### Calculated values of gap between filled and empty levels and maximum atomic spin moment for point defects in crystals that contain germanium

The gap between filled and empty levels and maximum atomic spin moment of 9 point defects in crystals that contain germanium were computed at the HSE06@PBE level with GPAW. The table below gives the results. All structures were taken from prior relaxations with PBE.

| crystal | crystal structure | defect | gap between filled and empty levels (eV) | max. spin moment of an atom (μB) |
|---|---|---|---|---|
| KNaGeF6 | F-43m | 16.7% O | 3.57 | 0.524 |
| Si2GeO6 | C2 | 2.78% N | 3.11 | 0.297 |
| Si3GeO8 | Cmmm | 6.25% N | 2.95 | 0.297 |
| Rb2GeS3 | C2/m | 16.7% N | 2.03 | 0.291 |
| Ge2Se3S | C2 | P-doped, +2% biaxial strain in the (100) plane, cell of 36 atoms | 1.45 | 0.283 |
| Ga4GeS8 | C2/m | As-doped, cell of 39 atoms | 0.93 | 0.248 |
| Si2GeN4 | Pm | 12.5% C | 1.48 | 0.225 |
| HfGeO4 | P6_3mc | Bi-doped, cell of 36 atoms | 1.52 | 0.152 |
| GeSnS2 | – | 25% Al, sheet | 0.65 | 0.151 |

The largest maximum atomic spin moment in the table belonged to KNaGeF6 with 16.7% O (0.524 μB), the smallest to GeSnS2 with 25% Al (0.151 μB). Crystals with a larger gap between filled and empty levels mostly had a larger maximum atomic spin moment as well. Bi-doped HfGeO4 (gap between filled and empty levels 1.52 eV, maximum atomic spin moment 0.152 μB) and P-doped Ge2Se3S (gap between filled and empty levels 1.45 eV, maximum atomic spin moment 0.283 μB) did not fit: the crystal with the larger gap between filled and empty levels had the smaller maximum atomic spin moment.